# Table of Poisson's ratio and elastic constant C13 for crystals that contain arsenic

For 12 crystals that contain arsenic, the table gives the Poisson's ratio and elastic constant C13 as calculated with PBEsol using GPAW.

| crystal | structure | Poisson's ratio | C13 (GPa) |
|---|---|---|---|
| ZnSiAs2 | I-42d | 0.2551 | 56 |
| Ca4SbAsO | I4mm | 0.2213 | 29 |
| Al3BiSbAs | P3m1 | 0.2766 | 29 |
| Al4Sb2AsP | P3m1 | 0.2803 | 33 |
| MgZnAsI | P3m1 | 0.3512 | 11 |
| Al2SbAs | P-4m2 | 0.2715 | 47 |
| K4ZnAs2 | R-3m | 0.2949 | 7 |
| K2Ca2SbAs | P4mm | 0.2895 | 16 |
| RbSnAs | P6_3mc | 0.2486 | 16 |
| Al3AsPN | P3m1 | 0.3226 | 58 |
| AlGa5As6 | P3m1 | 0.2565 | 36 |
| Ag2PbAsI | P3m1 | 0.3486 | 30 |

In this table, the Poisson's ratio and the elastic constant C13 show no clear relation. The highest Poisson's ratio is found for MgZnAsI and the lowest for Ca4SbAsO, with 0.3512 and 0.2213.